The formation energy, density and mean nearest-neighbour distance shown here for 9 crystals of space group Pm come from PBE+D3(BJ) calculations run in VASP 6.6.1.

```
crystal,formation energy (eV/atom),density (g/cm³),mean nearest-neighbour distance (Å)
Zr2Sn2Se3S5,-0.9363,4.8,2.57
Sn4Se3S5,-0.4615,5.1,2.62
Zr3VSe6S2,-1.2040,5.3,2.55
Sn4Te3SeS4,-0.1966,5.4,2.60
Sb2Te2Se,-0.1723,6.4,2.94
TiW3Se6S2,-0.7264,8.1,2.47
W4Se3S5,-0.7963,8.5,2.44
W3MoTe2Se5S,-0.4921,8.9,2.53
NbW3Te4Se3S,-0.4017,9.0,2.58
```

The formation energy ranges from -1.2040 eV/atom for Zr3VSe6S2 up to -0.1723 eV/atom for Sb2Te2Se. On the whole, a larger mean nearest-neighbour distance goes along with a higher formation energy in this table.

Compare Zr2Sn2Se3S5 with TiW3Se6S2. Although the mean nearest-neighbour distance of Zr2Sn2Se3S5 is larger (2.57 Å against 2.47 Å), its formation energy is lower, at -0.9363 eV/atom against -0.7264 eV/atom. Zr3VSe6S2 breaks the pattern too when set against W4Se3S5. Its mean nearest-neighbour distance is larger (2.55 Å compared with 2.44 Å), but the formation energy of Zr3VSe6S2 (-1.2040 eV/atom) is lower than that of W4Se3S5 (-0.7963 eV/atom). Zr2Sn2Se3S5 and NbW3Te4Se3S nearly match in mean nearest-neighbour distance (2.57 Å and 2.58 Å), while their values of formation energy, -0.9363 eV/atom and -0.4017 eV/atom, are clearly apart.